## Formation energy, mean nearest-neighbour distance and density, computed for crystals that contain germanium

Values of formation energy, mean nearest-neighbour distance and density for 8 crystals that contain germanium are given below. They were computed with VASP using PBE. The mean atomic mass listed for each crystal follows directly from its formula.

\begin{tabular}{lrrrr}
\hline
crystal & formation energy (eV/atom) & mean nearest-neighbour distance (Å) & mean atomic mass (u) & density (g/cm³) \\
\hline
WGeO5 (Pmma) & -1.7020 & 1.898 & 48 & 7.17 \\
KAlGeO4 (P6\_3) & -2.2763 & 1.935 & 29 & 3.01 \\
Ru4Ge3C (R3) & 0.0539 & 2.192 & 79 & 9.45 \\
Si3Ge (R3m) & 0.0161 & 2.380 & 39 & 3.08 \\
InNi4Ge (P-6m2) & -0.1216 & 2.445 & 70 & 8.95 \\
Ce2Al2SiGe (Imm2) & -0.5935 & 2.693 & 72 & 5.49 \\
KLaAl2Ge2 (Pmm2) & -0.3259 & 2.778 & 63 & 4.09 \\
MnNiGeSn (F-43m) & 0.2815 & 2.801 & 76 & 7.48 \\
\hline
\end{tabular}

Of all entries, MnNiGeSn has the highest formation energy, at 0.2815 eV/atom, and KAlGeO4 the lowest, at −2.2763 eV/atom. A higher mean atomic mass mostly goes with a higher formation energy. Ce2Al2SiGe departs from the tendency relative to Si3Ge: mean atomic mass 72 u against 39 u, formation energy −0.5935 eV/atom against 0.0161 eV/atom. Its formation energy is thus lower although its mean atomic mass is higher.

Densities from PBE are usually slightly too low, because its volumes are slightly larger than measured.